### Calculated values of change in volume per atom and distance to the site's neighbours for a set of point defects in crystals that contain magnesium

This table collects 8 point defects in crystals that contain magnesium. Their change in volume per atom and distance to the site's neighbours were calculated with VASP 6.6.1 at the r2SCAN level.

| crystal | crystal structure | defect | change in volume (%) | mean distance to neighbours (Å) |
|---|---|---|---|---|
| MgSn2Pb3Se6 | P3m1 | 11.1% Sb | -0.3 | 2.9533 |
| MgCO3 | R-3c | Cd-doped, cell of 40 atoms | 3.3 | 2.2653 |
| Mg2Zn4Se3S3 | P3m1 | Ga-doped, cell of 36 atoms | 1.2 | 2.5364 |
| Mg4HgS5 | R3m | Br-doped, cell of 30 atoms | 2.6 | 2.8971 |
| MgCdHg2Se4 | Pmm2 | As-doped, cell of 32 atoms | -0.2 | 2.5718 |
| Mg7ZnO8 | P2/m | 12.5% Cl | 19.2 | 2.6802 |
| Mg4ZrSnO8 | P2/m | 25% Bi | 12.1 | 2.6880 |
| MgCN2 | P6_3/mmc | 25% B | 0.5 | 1.3260 |

The largest change in volume per atom in this set belongs to Mg7ZnO8 with 12.5% Cl (19.2 %). The smallest belongs to MgSn2Pb3Se6 with 11.1% Sb (-0.3 %). In this table, change in volume per atom and distance to the site's neighbours do not appear to be related in any clear way.